### Films with (0001) faces and their calculated minimum direct gap, ionisation energy and electron affinity

The following table holds calculated values. It gives the minimum direct gap, ionisation energy and electron affinity for 6 films with (0001) faces. The calculations used HSE06@PBE in GPAW 26.7.0. The geometries come from an earlier relaxation with PBEsol, a separate method.

```
crystal       crystal structure              film  minimum direct gap (eV)  ionisation energy (eV)  electron affinity (eV)
SiO2(0001)               P3_121            12.7 Å                    5.751                     9.7                    4.05
Lu2O3(0001)               P-3m1            11.4 Å                    5.682                     8.0                    2.37
GeO2(0001)               P3_221            19.0 Å                    5.409                     9.8                    4.48
C(0001)                P6_3/mmc  12.5 Å, H-capped                    3.041                     3.7                    0.70
Ga3NO3(0001)             P6_3/m             7.8 Å                    2.068                     6.3                    4.25
SiGe(0001)                 R-3m  19.2 Å, H-capped                    1.681                     4.8                    3.44
```

Crystals with a larger electron affinity mostly have a higher ionisation energy as well. Compare Ga3NO3(0001) with SiO2(0001). The electron affinity is larger for Ga3NO3(0001) (4.25 eV against 4.05 eV). The ionisation energy is lower for Ga3NO3(0001) (6.3 eV against 9.7 eV). This runs against the tendency.